Density, density of states near the Fermi level and mean nearest-neighbour distance computed for crystals of space group Pm-3m

The table lists the density, density of states near the Fermi level and mean nearest-neighbour distance of 10 crystals of space group Pm-3m, calculated with MS2 in GPAW.

<table>
<tr><th>crystal</th><th>density (g/cm³)</th><th>DOS within 0.2 eV of the Fermi level (states/eV per atom)</th><th>mean nearest-neighbour distance (Å)</th></tr>
<tr><td>CaC6</td><td>2.975</td><td>0.509</td><td>1.525</td></tr>
<tr><td>YB6</td><td>3.759</td><td>0.118</td><td>1.820</td></tr>
<tr><td>LaB6</td><td>4.785</td><td>0.130</td><td>1.852</td></tr>
<tr><td>CaP6</td><td>1.870</td><td>0.424</td><td>2.325</td></tr>
<tr><td>SrP6</td><td>2.208</td><td>0.366</td><td>2.326</td></tr>
<tr><td>Ga4C</td><td>6.042</td><td>0.439</td><td>2.332</td></tr>
<tr><td>Ge</td><td>6.402</td><td>0.450</td><td>2.661</td></tr>
<tr><td>In</td><td>7.073</td><td>0.514</td><td>2.998</td></tr>
<tr><td>Te</td><td>6.888</td><td>0.558</td><td>3.133</td></tr>
<tr><td>Bi</td><td>10.435</td><td>0.521</td><td>3.216</td></tr>
</table>

The mean nearest-neighbour distance and the density tend to rise together: a larger mean nearest-neighbour distance usually comes with a higher density. The tendency does not hold for CaP6 and CaC6. Although CaP6 has a larger mean nearest-neighbour distance (2.325 Å against 1.525 Å), its density of 1.870 g/cm³ is lower than the 2.975 g/cm³ of CaC6.